The following Young's modulus, Debye temperature and Poisson's ratio of 17 crystals that contain germanium come from calculations I ran in the unnamed plane-wave code with PBEsol.

| crystal | structure | Young's modulus (GPa) | elastic Debye temperature (K) | Poisson's ratio |
|---|---|---|---|---|
| SiGe2Pb3 | P3m1 | 55 | 184 | 0.2869 |
| Pt6SiGe2 | P-62m | 129 | 228 | 0.4014 |
| MgCdGe | half-Heusler | 59 | 244 | 0.3194 |
| SiGe2Sn3 | P3m1 | 84 | 275 | 0.2493 |
| Pd6SiGe2 | P-62m | 150 | 316 | 0.3671 |
| CoGe2 | fluorite | 113 | 317 | 0.3660 |
| Ti3MoGe2 | P-3m1 | 122 | 340 | 0.3783 |
| Ti3TaSi2Ge2 | Pmmm | 150 | 377 | 0.3274 |
| Ti3NbSi2Ge2 | Pmmm | 126 | 378 | 0.3508 |
| Ti3WSi2Ge2 | Pmmm | 163 | 392 | 0.3236 |
| Si2Ge3C | P3m1 | 143 | 456 | 0.2419 |
| Ti6SiGe2 | P-62m | 208 | 516 | 0.2598 |
| Si6GeSn5N16 | P1 | 190 | 552 | 0.2869 |
| Ge3Sn3N8 | Imm2 | 291 | 594 | 0.2525 |
| Si2GeSn3N8 | Cm | 305 | 644 | 0.2641 |
| Si3Ge2SnN8 | Cc | 239 | 656 | 0.2834 |
| Si3Ge3N8 | Cc | 273 | 736 | 0.2711 |

Si3Ge3N8 has the highest Debye temperature in the table, at 736 K, and SiGe2Pb3 the lowest, at 184 K. Where the Young's modulus is higher, the Debye temperature tends to be higher too. Pd6SiGe2 and Ti3NbSi2Ge2 go against this: Pd6SiGe2 has the higher Young's modulus of the two (150 GPa against 126 GPa), yet its Debye temperature is lower (316 K against 378 K). Among the 5 entries that contain nitrogen, the Debye temperature averages 636 K. The remaining crystals average 335 K.